**The density, elastic constant C44 and shear modulus of crystals that contain indium**

The following table gives calculated density, elastic constant C44 and shear modulus for 12 crystals that contain indium. The calculations used PBEsol as implemented in VASP.

| crystal | structure | density (g/cm³) | C44 (GPa) | shear modulus (GPa) |
|---|---|---|---|---|
| K2InAgCl6 | Fm-3m | 3.2 | 5.92 | 9.1 |
| NaIn3 | Cu3Au type | 6.2 | 15.76 | 14.0 |
| In3AgSb2Te2 | P-4m2 | 5.8 | 22.47 | 16.9 |
| TiInAu2 | Heusler | 13.1 | 69.38 | 24.5 |
| In2CdSnAs4 | I-42m | 5.6 | 33.93 | 25.2 |
| AlIn3As4 | P3m1 | 5.2 | 22.57 | 27.5 |
| La3InC | Pm-3m | 6.5 | 35.32 | 36.5 |
| Ga4InP5 | R3m | 4.3 | 41.42 | 47.2 |
| InNi3 | I4/mmm | 9.7 | 93.78 | 57.3 |
| YInO3 | R32 | 6.1 | 60.31 | 59.7 |
| GaInO3 | R-3 | 6.9 | 67.85 | 74.5 |
| Ga5InN6 | P4/mmm | 7.5 | 175.98 | 132.8 |

Where the density is higher, the elastic constant C44 is usually higher too. One departure from the trend concerns NaIn3 and Ga4InP5. The density is 6.2 g/cm³ for NaIn3 and 4.3 g/cm³ for Ga4InP5, while the elastic constant C44 is 15.76 GPa and 41.42 GPa respectively, so the elastic constant C44 of NaIn3 is lower.